## Surface energy and ionisation energy across films that contain sulfur

Here 10 films that contain sulfur appear with their surface energy and ionisation energy, each computed with r2SCAN+rVV10 using the unnamed code.

```
crystal         crystal structure    film  surface energy (J/m²)  ionisation energy (eV)
MgNb2S4(001)                 Pnnm   8.4 Å                   1.80                     4.4
PbS(110)                rock salt  14.6 Å                   0.61                     4.4
Pb3SeS2(010)                 Immm   9.0 Å                   0.41                     4.6
LiNiSO(11-20)                P3m1   6.0 Å                   0.58                     5.2
Cu2GeSe2S(100)             Cmc2_1   5.8 Å                   0.38                     5.3
Li3PS4(100)                 I-42m   8.3 Å                   0.65                     6.0
KCSN(010)                    Pbcm   9.9 Å                   0.30                     6.2
CdS(11-20)               wurtzite  10.3 Å                   0.55                     6.3
MgCdS2(11-20)                P3m1  10.2 Å                   0.64                     6.5
CdSO4(100)                 Pmn2_1  13.0 Å                   0.64                     7.9
```

- Of all entries, MgNb2S4(001) reaches the highest surface energy (1.80 J/m²), while KCSN(010) stays at the lowest (0.30 J/m²).
- The table reveals no clear link between the surface energy and the ionisation energy.
- Li3PS4(100) and CdSO4(100) match closely in surface energy, 0.65 J/m² against 0.64 J/m², but not in ionisation energy, 6.0 eV against 7.9 eV.